## Minimum optical phonon frequency, density, bulk modulus and Young's modulus of crystals that contain selenium

Listed below are 10 crystals that contain selenium with their minimum optical phonon frequency, density, bulk modulus and Young's modulus, all calculated in the unnamed plane-wave code with PBEsol.

| crystal | structure | min. optical phonon at Γ (cm⁻¹) | density (g/cm³) | bulk modulus (GPa) | Young's modulus (GPa) |
|---|---|---|---|---|---|
| GaAuSiSe4 | I-4 | 33 | 6.00 | 40 | 50.1 |
| Cd4TeSe3 | P3m1 | 24 | 5.71 | 48 | 38.2 |
| Mg4CdSe2S3 | R3m | 34 | 3.16 | 54 | 45.0 |
| Pb2SeS | P2/m | 34 | 8.07 | 57 | 79.5 |
| LaInSe3 | Pnma | 39 | 6.31 | 57 | 55.5 |
| InHgPSe | R3m | 30 | 6.57 | 59 | 59.7 |
| Ge8Te4SeS3 | R-3m | -109 | 5.82 | 62 | 108.3 |
| AlInCu2SeS3 | P1 | 67 | 4.58 | 79 | 78.1 |
| GaCu2BSe4 | I-4 | 66 | 5.74 | 84 | 101.1 |
| ZrSe | NiAs type | 169 | 7.33 | 131 | 198.6 |

As a rule, the bulk modulus is higher where the Young's modulus is higher, with some exceptions. Pb2SeS runs against this: its Young's modulus is higher than that of InHgPSe (79.5 GPa against 59.7 GPa), yet its bulk modulus is lower (57 GPa against 59 GPa). ZrSe has the highest Young's modulus in the table (198.6 GPa). The lowest belongs to Cd4TeSe3 (38.2 GPa).

In the table of phonon frequencies, a negative value denotes an imaginary frequency. Such a mode shows that the structure is not stable in this form.